Point defects in crystals that contain zirconium: defect formation energy, outward shift of the neighbours and maximum shift of a host atom

Calculation setup: PET-MAD-S 1.6, code UPET. The table gives defect formation energy, outward shift of the neighbours and maximum shift of a host atom for 9 point defects in crystals that contain zirconium.

```
crystal	crystal structure	defect	defect formation energy (eV)	mean outward shift of neighbours (Å)	max. shift of a host atom (Å)
Zr4CN	Cmmm	N-on-C antisite, cell of 24 atoms	-2.03	0.0	0.03
Zr2HfTiN4	R3m	Zr vacancy (site 2 of 2), cell of 31 atoms	2.24	0.1	0.08
ZrN	I4/mmm	Zr vacancy, +1.6% biaxial strain in the (001) plane, cell of 31 atoms	2.97	0.1	0.08
ZrHf	R-3m	Hf-on-Zr antisite, cell of 32 atoms	-0.11	0.0	0.01
ZrMo2	cubic Laves	Mo-on-Zr antisite, cell of 24 atoms	1.50	0.0	0.04
Zr2Hf3N5	C2/m	Hf-on-Zr antisite, cell of 30 atoms	0.17	0.0	0.05
ZrTi2Ga4	I4/mmm	Ga vacancy, cell of 27 atoms	2.39	-0.1	0.09
ZrAs	P6_3/mmc	As vacancy (site 2 of 2), cell of 31 atoms	3.89	0.1	0.14
Zr3TiPt4Si4	Pm	Si-on-Pt antisite (site 1 of 4), cell of 24 atoms	1.88	0.0	0.17
```

Defect formation energy ranges from -2.03 eV for the N-on-C antisite in Zr4CN to 3.89 eV for the As vacancy in ZrAs. In most cases, the crystal with the larger maximum shift of a host atom also has the higher defect formation energy. The Si-on-Pt antisite in Zr3TiPt4Si4 and the Zr vacancy in ZrN do not fit the tendency. The maximum shift of a host atom of the Si-on-Pt antisite in Zr3TiPt4Si4 is larger (0.17 Å against 0.08 Å), while its defect formation energy is lower (1.88 eV against 2.97 eV). Defect energies are for neutral defects, with atoms exchanged with the pure elements.